The table below gives defect formation energy and maximum gap near the Fermi level for 9 point defects in crystals that contain selenium, all calculated with rVV10 using Quantum ESPRESSO 7.5.

```
crystal,crystal structure,defect,defect formation energy (eV),max. gap near the Fermi level (eV)
Ge8Te3Se3S2,Pm,"Se vacancy (site 2 of 3), cell of 31 atoms",2.18,0.30
Ge3SnSe2S2,Pm,"Sn-on-Ge antisite (site 4 of 4), cell of 32 atoms",-0.32,0.91
Ge4TeSeS2,Pm,"Ge-on-Se antisite, cell of 32 atoms",2.07,0.31
Sn2SeS,Pmn2_1,"Se vacancy, cell of 31 atoms",2.11,0.41
GeSnSe2,Pmc2_1,"Ge vacancy, cell of 31 atoms",1.61,0.53
WTeSe,P6_3mc,"Cu interstitial, cell of 25 atoms",1.82,0.22
GeSb2Te2Se2,–,"Sb-on-Ge antisite, sheet, cell of 28 atoms",0.13,0.64
Ge4TeSe2S,Pm,"S-on-Se antisite (site 1 of 2), cell of 32 atoms",-0.28,0.70
WMoTe2Se2,P-6m2,"Se-on-W antisite, cell of 24 atoms",3.61,0.21
```

The highest defect formation energy in the table belongs to the Se-on-W antisite in WMoTe2Se2 (3.61 eV), the lowest to the Sn-on-Ge antisite in Ge3SnSe2S2 (-0.32 eV). I see a general tendency for a higher defect formation energy to go with a smaller maximum gap near the Fermi level. One exception is the Se vacancy in Sn2SeS: its defect formation energy is higher than that of the Cu interstitial in WTeSe (2.11 eV against 1.82 eV), yet its maximum gap near the Fermi level is larger (0.41 eV against 0.22 eV).

I treat the defects as neutral, with energies given for atoms exchanged with the pure elements.